Calculations with PBE in SIESTA give the band gap, density and mean nearest-neighbour distance of the 13 crystals of 5 elements shown in the table.

| crystal | structure | band gap (eV) | density (g/cm³) | mean nearest-neighbour distance (Å) |
|---|---|---|---|---|
| NaCaSiHO4 | P2_1 | 4.592 | 2.72 | 1.64 |
| Na4MgZnSi2O8 | P1 | 3.464 | 2.90 | 1.86 |
| LaScAlBiO6 | R3 | 2.425 | 6.32 | 2.06 |
| Hf2Ti4SiGeO16 | I222 | 2.266 | 5.25 | 1.91 |
| KCdCO3F | P-6m2 | 1.847 | 3.74 | 1.79 |
| Mg3ZnCd2Se3S3 | Cm | 1.700 | 3.72 | 2.50 |
| SrZrSnPbO6 | P4/mmm | 1.313 | 6.92 | 2.24 |
| Cs2SnPbI3Cl3 | Pmmm | 1.033 | 4.04 | 3.17 |
| Al4In4SbAs3P4 | Cm | 0.479 | 4.12 | 2.49 |
| SiGeSnPbO8 | P2 | 0.198 | 6.88 | 1.92 |
| TaNb2VAs2P2 | Pmn2_1 | 0.000 | 7.99 | 2.51 |
| Hf2Mo3SiCN3 | Imm2 | 0.000 | 9.35 | 2.17 |
| NiPd2PtSiGe3 | Pm | 0.000 | 9.36 | 2.46 |

Of the crystals listed, NiPd2PtSiGe3 has the highest density (9.36 g/cm³) and NaCaSiHO4 the lowest density (2.72 g/cm³). Density and band gap tend to move in opposite directions, a higher density mostly going with a smaller band gap. Although the density of LaScAlBiO6 is higher than that of Mg3ZnCd2Se3S3 (6.32 g/cm³ against 3.72 g/cm³), its band gap is larger (2.425 eV against 1.700 eV). The tendency likewise fails for Hf2Ti4SiGeO16 and Cs2SnPbI3Cl3, since Hf2Ti4SiGeO16 combines the higher density, 5.25 g/cm³ against 4.04 g/cm³, with a larger band gap, 2.266 eV against 1.033 eV.